## The distance to the site's neighbours and change in volume per atom of point defects in crystals that contain tungsten as calculated

Below are 15 point defects in crystals that contain tungsten with their distance to the site's neighbours and change in volume per atom. All values are calculated, with PET-OMat-S in UPET.

\begin{tabular}{lrrrr}
\hline
crystal & crystal structure & defect & mean distance to neighbours (Å) & change in volume (\%) \\
\hline
ReW & Cmmm & 12.5\% Mn & 2.7099 & -1.448 \\
TaW & Cmmm & 6.25\% Fe & 2.7722 & -0.916 \\
WSiC2 & R3m & V-doped, cell of 28 atoms & 2.0025 & -0.651 \\
YTaW4 & F-43m & Nb-doped, cell of 24 atoms & 3.2194 & 0.121 \\
W4Si5Ge3 & Amm2 & 5\% Al & 2.6803 & 0.280 \\
Li2WO4 & spinel & Ta-doped, cell of 28 atoms & 1.8754 & 0.379 \\
Co4WMo & F-43m & 6.25\% Mn & 2.3212 & 0.395 \\
WMoSi4 & P2 & Ga-doped, cell of 36 atoms & 2.6576 & 0.490 \\
Re3W4 & I4mm & 12.5\% Ta & 2.7668 & 0.739 \\
W3Si5Ge & Cm & As-doped, cell of 27 atoms & 2.6815 & 0.836 \\
W2MoN3 & P3m1 & 6.25\% Zr & 2.1538 & 0.903 \\
TiAl4W & Amm2 & 16.7\% Hf & 2.8632 & 1.020 \\
TiWO5 & Cc & Nb-doped, cell of 28 atoms & 2.0146 & 1.107 \\
W3MoSi7Ge & Amm2 & Hf-doped, cell of 24 atoms & 2.6864 & 1.915 \\
WC & WC type & P-doped, cell of 36 atoms & 2.3228 & 2.268 \\
\hline
\end{tabular}

Of the crystals listed, Nb-doped YTaW4 has the largest distance to the site's neighbours (3.2194 Å) and Ta-doped Li2WO4 the smallest distance to the site's neighbours (1.8754 Å). The change in volume per atom and the distance to the site's neighbours do not appear to be related in any clear way here.